### Films with (11-20) faces compared by surface energy and mean nearest-neighbour distance

The following table gives calculated values of surface energy and mean nearest-neighbour distance for 9 films with (11-20) faces. All values were obtained with MACE-MPA-0 in MACE.

```
crystal            crystal structure   film  surface energy (J/m²)  mean nearest-neighbour distance (Å)
ScInO3(11-20)                    R3c  5.4 Å                   1.27                               2.0501
Ge3C(11-20)                    P-6m2  3.6 Å                   0.24                               2.0660
Al3B2As3P2(11-20)                R3m  3.7 Å                   0.49                               2.1092
Rb4PdPtC4(11-20)               P-3m1  8.0 Å                   0.37                               2.1104
NiMoP2(11-20)               P6_3/mmc  6.6 Å                   1.67                               2.2699
Al4GaP5(11-20)                   R3m  5.8 Å                   0.82                               2.3238
La2SeO2(11-20)                 P-3m1  8.1 Å                   0.79                               2.4550
CdS(11-20)                  wurtzite  4.2 Å                   0.24                               2.4933
CaSi2(11-20)                    R-3m  5.8 Å                   0.80                               2.5658
```

The mean nearest-neighbour distance is largest for CaSi2(11-20), at 2.5658 Å, and smallest for ScInO3(11-20), at 2.0501 Å. No clear relation between the surface energy and the mean nearest-neighbour distance is evident in this table.